Computed surface energy and mean nearest-neighbour distance of films with (100) faces

Below are surface energy and mean nearest-neighbour distance of 7 films with (100) faces, calculated with SevenNet-l3i5 using SevenNet.

```
crystal        crystal structure    film  surface energy (J/m²)  mean nearest-neighbour distance (Å)
Al6Co(100)                I4/mmm   4.2 Å                   1.34                                2.610
Cu2GeSe3(100)               Imm2   4.0 Å                   0.23                                2.359
CeFeSi(100)               P4/nmm   4.0 Å                   1.24                                2.257
FeAs2(100)                  Pnnm  10.5 Å                   1.52                                2.338
RhO2(100)                 rutile   8.9 Å                   1.47                                1.949
W2Mo(100)                   C2/m   9.5 Å                   4.34                                2.699
TlBiSeS(100)                C2/m  22.6 Å                   0.12                                2.947
```

Across these crystals, knowing the surface energy says little about the mean nearest-neighbour distance. Mean nearest-neighbour distance ranges from 1.949 Å for RhO2(100) up to 2.947 Å for TlBiSeS(100).